### Worked example: minimum direct gaps of crystals that contain carbon

The minimum direct gaps of 18 crystals that contain carbon were calculated with PBE. The program was CP2K 2026.2. The results are in the table. The structures used here come from an earlier relaxation with r2SCAN. The mean atomic mass was worked out from the formula. It is not a result of the calculations.

```
crystal          minimum direct gap (eV)  mean atomic mass (u)
CO2 (P6_222)                        6.44                    15
SiCO4 (P2_1)                        6.67                    17
CaCO3 (R-3c)                        5.19                    20
SiC (wurtzite)                      4.01                    20
TiSi7C8 (P3m1)                      1.16                    21
TiSi5C6 (P3m1)                      1.49                    22
Si7GeC8 (P3m1)                      3.32                    23
MnCO3 (R-3c)                        2.61                    23
KCSN (Pbcm)                         4.19                    24
Si5SnC6 (Cm)                        2.71                    28
KSrCO3F (P-6m2)                     4.18                    29
GeSiC2 (R3m)                        2.11                    31
Na2PdC2 (P-3m1)                     0.86                    35
ZrSiC2 (P3m1)                       1.10                    36
HfSi2C3 (I-4m2)                     0.38                    45
HfSiC2 (P3m1)                       1.26                    58
HfSiC2 (R3m)                        1.31                    58
Rb2PdC2 (P-3m1)                     1.55                    60
```

There is a trend. A larger minimum direct gap tends to go with a lower mean atomic mass. Compare KSrCO3F and TiSi7C8. The minimum direct gap is larger for KSrCO3F, 4.18 eV against 1.16 eV. Still, the mean atomic mass of KSrCO3F is higher, 29 u against 21 u.